### Longitudinal speed of sound, shear modulus and elastic constant C11 of crystals that contain tin

Each row gives one of 16 crystals that contain tin, with the longitudinal speed of sound, shear modulus and elastic constant C11 calculated with PBE+D3(BJ) in CP2K.

```
crystal                    longitudinal speed of sound (km/s)  shear modulus (GPa)  C11 (GPa)
InSn (NiAs type)                                         2.85                    8         48
AuSn (NiAs type)                                         3.17                   22        103
SnSe2 (Fd-3m)                                            3.38                   22         56
MgAuSn (half-Heusler)                                    3.53                   23        107
RbKSn2O3 (R-3m)                                          3.59                   19         80
CdSnAs2 (I-42d)                                          3.86                   23         72
LiMgSn (half-Heusler)                                    4.09                   21         56
SnAs (rock salt)                                         4.26                   39        164
SnS2 (Fd-3m)                                             4.28                   28         67
GeSn2C (P-4m2)                                           4.53                   40        121
MgCuSn (half-Heusler)                                    4.66                   43        117
Sn3N4 (P6_3/m)                                           5.01                   29        134
GeSn4C3 (P-43m)                                          5.18                   59        146
ZnSnO3 (R32)                                             5.83                   53        251
SrSnO3 (cubic perovskite)                                6.48                   91        267
MgSnO3 (R-3)                                             6.68                   77        272
```

- The elastic constant C11 ranges from 48 GPa for InSn to 272 GPa for MgSnO3.
- The shear modulus and the elastic constant C11 mostly rise together across the table.
- One exception is SnS2. It has a higher shear modulus than AuSn, 28 GPa against 22 GPa, but a lower elastic constant C11, 67 GPa against 103 GPa.
- A further exception: SnSe2 has a higher shear modulus than RbKSn2O3 (22 GPa against 19 GPa), while the elastic constant C11 of SnSe2 (56 GPa) is lower than that of RbKSn2O3 (80 GPa).
- Averaged over the 4 crystals that contain oxygen, the elastic constant C11 is 218 GPa, against 99 GPa for the rest.